The table lists the net spin moment per atom and degree of spin polarisation near the Fermi level of 11 crystals of space group P-6m2, calculated with LDA in CP2K. The structures were not relaxed with the method used here but were obtained earlier with PBE. Unlike the calculated properties, the mean atomic mass requires nothing beyond the formula.

| crystal | mean atomic mass (u) | net moment per atom (μB) | degree of spin polarisation (%) |
|---|---|---|---|
| Sc2MnSiN4 | 28.62 | 0.550 | 39 |
| Sc2Ni2Br3N3 | 48.90 | 0.056 | 8 |
| Cr2SbP | 64.18 | 1.188 | 16 |
| Mn6SnBi | 82.16 | 1.475 | 3 |
| Cr2BiP | 85.99 | 1.508 | 1 |
| Mn2BiSb | 110.15 | 1.742 | 5 |
| GaFe6Bi | 76.72 | 1.861 | 30 |
| V3Fe3Sn2 | 69.72 | 0.713 | 11 |
| Fe3Mo3Sn2 | 86.60 | 0.931 | 3 |
| Mn6GaBi | 76.04 | 1.505 | 9 |
| Cr2AsP | 52.47 | 1.129 | 26 |

Of the crystals listed, Sc2MnSiN4 has the highest degree of spin polarisation near the Fermi level, 39 %, and Cr2BiP has the lowest, 1 %. In most of the table, where the degree of spin polarisation near the Fermi level is higher, the mean atomic mass is lower. Compare GaFe6Bi (degree of spin polarisation near the Fermi level 30 %, mean atomic mass 76.72 u) with Sc2Ni2Br3N3 (degree of spin polarisation near the Fermi level 8 %, mean atomic mass 48.90 u). The degree of spin polarisation near the Fermi level is higher for GaFe6Bi, but the mean atomic mass is higher, contrary to the tendency. Averaged over the 3 crystals that contain tin, the degree of spin polarisation near the Fermi level is 6 %, compared with 17 % for the rest.